## Distance to the site's neighbours and change in volume per atom computed for point defects in crystals that contain germanium

Below are distance to the site's neighbours and change in volume per atom of 7 point defects in crystals that contain germanium. All values were calculated with PBE using the unnamed code.

| crystal | crystal structure | defect | mean distance to neighbours (Å) | change in volume (%) |
|---|---|---|---|---|
| Si5Ge6Sn | P31m | Sb-doped, cell of 36 atoms | 2.69 | 1.624 |
| In2SiGeO7 | Cm | Hf-doped, cell of 44 atoms | 2.11 | 1.256 |
| Ge7Sn | Amm2 | 3.57% As | 2.58 | 0.943 |
| Ge | diamond | 6.25% P | 2.49 | 0.292 |
| HfTiSi2Ge2 | F222 | Ta-doped, cell of 36 atoms | 2.82 | 0.024 |
| GeSn | wurtzite | P-doped, cell of 48 atoms | 2.67 | -0.019 |
| Ge4Te3S | Cm | 6.25% Ga | 2.53 | -0.333 |

Knowing the distance to the site's neighbours of an entry says little about its change in volume per atom in this table. Sb-doped Si5Ge6Sn has the largest change in volume per atom in the table, 1.624 %, and Ge4Te3S with 6.25% Ga the smallest, -0.333 %. For the remaining entries the mean change in volume per atom is 0.221 %, against 0.968 % for the 3 that contain silicon.